# Calculated electron affinity, ionisation energy and minimum direct gap of films that contain phosphorus

This table collects calculated electron affinity, ionisation energy and minimum direct gap for 7 films that contain phosphorus, obtained with PBEsol in Quantum ESPRESSO.

```json
[
  {"crystal": "Al2GaP3(100)", "crystal structure": "Imm2", "film": "5.8 Å", "electron affinity (eV)": 5.220, "ionisation energy (eV)": 5.581, "minimum direct gap (eV)": 0.6},
  {"crystal": "Ga2InAs2P(100)", "crystal structure": "Imm2", "film": "4.0 Å", "electron affinity (eV)": 3.831, "ionisation energy (eV)": 5.248, "minimum direct gap (eV)": 1.4},
  {"crystal": "InP(110)", "crystal structure": "–", "film": "10 Å, P at the surface", "electron affinity (eV)": 4.190, "ionisation energy (eV)": 5.176, "minimum direct gap (eV)": 1.1},
  {"crystal": "Al3In2As3P2(11-20)", "crystal structure": "R3m", "film": "6.1 Å", "electron affinity (eV)": 4.907, "ionisation energy (eV)": 5.355, "minimum direct gap (eV)": 0.5},
  {"crystal": "In3SbP2(010)", "crystal structure": "Imm2", "film": "19.3 Å", "electron affinity (eV)": 4.279, "ionisation energy (eV)": 4.592, "minimum direct gap (eV)": 0.3},
  {"crystal": "Ga3As2P(100)", "crystal structure": "I-4m2", "film": "4.0 Å", "electron affinity (eV)": 3.753, "ionisation energy (eV)": 5.239, "minimum direct gap (eV)": 1.5},
  {"crystal": "Al2Ga2SbAsP2(010)", "crystal structure": "Cm", "film": "10.0 Å", "electron affinity (eV)": 4.497, "ionisation energy (eV)": 5.101, "minimum direct gap (eV)": 0.9}
]
```

The values of minimum direct gap span from 1.5 eV for Ga3As2P(100) down to 0.3 eV for In3SbP2(010). In general, the electron affinity is smaller where the minimum direct gap is larger. Al2GaP3(100) has a larger minimum direct gap than In3SbP2(010), 0.6 eV against 0.3 eV. Its electron affinity is nevertheless larger, 5.220 eV against 4.279 eV. The mean minimum direct gap is 1.1 eV for the 4 crystals that contain gallium and 0.6 eV for the others.